The band gap and formation energy in the following table were computed in SIESTA with LDA, for 9 crystals of space group Cmcm that contain oxygen.

| crystal | band gap (eV) | formation energy (eV/atom) |
|---|---|---|
| Al2SiO5 | 5.9 | -3.276 |
| K2SiO3 | 4.6 | -2.632 |
| BaSO4 | 5.7 | -2.530 |
| BaZnSO | 2.0 | -2.140 |
| CaPtO3 | 1.1 | -2.087 |
| Sn2O3 | 1.4 | -1.655 |
| Pb3SO6 | 2.3 | -1.528 |
| LiCuO | 0.8 | -1.228 |
| Pb2O3 | 0.8 | -1.222 |

There is a general tendency for the band gap to fall as the formation energy rises, though not in every case. This does not hold for Pb3SO6 and CaPtO3. Although Pb3SO6 has a higher formation energy, -1.528 eV/atom against -2.087 eV/atom, its band gap of 2.3 eV is larger than the 1.1 eV of CaPtO3.